# Crystals of three elements: calculated transverse speed of sound, elastic constant C11 and minimum direct gap

For 9 crystals of three elements, the following table gives the transverse speed of sound, elastic constant C11 and minimum direct gap. These values come from calculations with r2SCAN+D3(BJ)-ATM, carried out in the unnamed plane-wave code.

| crystal | transverse speed of sound (km/s) | C11 (GPa) | minimum direct gap (eV) |
|---|---|---|---|
| Au2BrF (I4_1md) | 0.757 | 33.0 | 1.149 |
| Mg2SeS (P-4m2) | 2.635 | 88.7 | 3.517 |
| In4SbP3 (P-43m) | 2.445 | 89.1 | 0.380 |
| Zn2SeS (P-4m2) | 2.610 | 126.6 | 2.212 |
| SnSiO4 (F-43m) | 3.023 | 133.4 | 3.782 |
| LiAuO (I4/mmm) | 1.692 | 137.6 | 1.990 |
| TiSiO4 (F-43m) | 3.797 | 146.3 | 4.805 |
| ScInO3 (R3c) | 3.675 | 312.6 | 3.546 |
| Ge3Sn3N8 (R-3m) | 4.486 | 419.4 | 1.000 |

Ge3Sn3N8 stands out with a transverse speed of sound of 4.486 km/s, the highest in the table, while the transverse speed of sound of Au2BrF, at 0.757 km/s, is the lowest. Crystals with a higher elastic constant C11 tend to have a higher transverse speed of sound as well, although this is a tendency rather than a strict rule. Compare LiAuO with Mg2SeS: LiAuO has the higher elastic constant C11, 137.6 GPa against 88.7 GPa, while its transverse speed of sound of 1.692 km/s is lower than the 2.635 km/s of Mg2SeS.